Band gap, electron affinity and ionisation energy for a set of films that contain hafnium

This table contains 11 films that contain hafnium and their band gap, electron affinity and ionisation energy, each calculated with HSE06@PBE in GPAW. The geometries used here had been relaxed with PBE.

```json
[
  {"crystal": "Li2HfF6(11-20)", "crystal structure": "P-31m", "film": "7.5 Å", "band gap (eV)": 6.78, "electron affinity (eV)": 2.643, "ionisation energy (eV)": 9.4},
  {"crystal": "HfAl2CdO6(11-20)", "crystal structure": "P-3m1", "film": "3.4 Å", "band gap (eV)": 4.42, "electron affinity (eV)": 3.339, "ionisation energy (eV)": 7.8},
  {"crystal": "CaHfO2F2(11-20)", "crystal structure": "R3m", "film": "5.6 Å", "band gap (eV)": 6.07, "electron affinity (eV)": 2.377, "ionisation energy (eV)": 8.5},
  {"crystal": "ZrHfO4(001)", "crystal structure": "P2_1", "film": "15.9 Å", "band gap (eV)": 4.23, "electron affinity (eV)": 1.323, "ionisation energy (eV)": 5.6},
  {"crystal": "HfSn3O8(010)", "crystal structure": "Cmmm", "film": "10.3 Å", "band gap (eV)": 2.79, "electron affinity (eV)": 5.718, "ionisation energy (eV)": 8.5},
  {"crystal": "HfSnS4(110)", "crystal structure": "Imma", "film": "5.2 Å", "band gap (eV)": 2.12, "electron affinity (eV)": 4.558, "ionisation energy (eV)": 6.7},
  {"crystal": "HfGeO4(100)", "crystal structure": "I-4m2", "film": "5.8 Å", "band gap (eV)": 4.04, "electron affinity (eV)": 3.692, "ionisation energy (eV)": 7.7},
  {"crystal": "HfSiC2(11-20)", "crystal structure": "R3m", "film": "9.9 Å", "band gap (eV)": 1.50, "electron affinity (eV)": 2.639, "ionisation energy (eV)": 4.1},
  {"crystal": "HfO2(001)", "crystal structure": "Pbca", "film": "5.1 Å", "band gap (eV)": 4.84, "electron affinity (eV)": 3.626, "ionisation energy (eV)": 8.5},
  {"crystal": "HfSiO4(100)", "crystal structure": "I-4m2", "film": "3.7 Å", "band gap (eV)": 5.51, "electron affinity (eV)": 3.130, "ionisation energy (eV)": 8.6},
  {"crystal": "MgHfN2(110)", "crystal structure": "I-42d", "film": "5.1 Å", "band gap (eV)": 2.24, "electron affinity (eV)": 2.374, "ionisation energy (eV)": 4.6}
]
```

The ionisation energy ranges from 4.1 eV for HfSiC2(11-20) to 9.4 eV for Li2HfF6(11-20). Crystals with a larger band gap tend to have a higher ionisation energy. The tendency does not hold for HfAl2CdO6(11-20) and HfSn3O8(010). The band gap of HfAl2CdO6(11-20) is larger, 4.42 eV against 2.79 eV, but its ionisation energy, 7.8 eV, is lower than that of HfSn3O8(010), 8.5 eV. For the 7 crystals that contain oxygen, the mean ionisation energy is 7.9 eV. For the remaining crystals it is 6.2 eV.